**Mean nearest-neighbour distances for a set of crystals of space group P6/mmm that contain gold**

Listed are 8 crystals of space group P6/mmm that contain gold and their mean nearest-neighbour distances. The calculations used PBEsol and were carried out in GPAW. No calculation lies behind the mean atomic mass. It follows directly from the formula.

| crystal | mean atomic mass (u) | mean nearest-neighbour distance (Å) |
|---|---|---|
| BaGaAu4 | 166 | 2.887 |
| In2Ni3Au | 100 | 2.579 |
| AuC6 | 38 | 1.654 |
| NaAu5 | 168 | 2.854 |
| RbAu5 | 178 | 2.883 |
| BaAu5 | 187 | 2.904 |
| KAu5 | 171 | 2.872 |
| BaAu2 | 177 | 3.009 |

The mean nearest-neighbour distance mostly follows the mean atomic mass. A higher mean atomic mass usually comes with a larger mean nearest-neighbour distance. Compare KAu5 with BaGaAu4. With 171 u against 166 u, KAu5 has the higher mean atomic mass. Its mean nearest-neighbour distance, however, is smaller, at 2.872 Å against 2.887 Å. The mean nearest-neighbour distance ranges from 1.654 Å for AuC6 to 3.009 Å for BaAu2.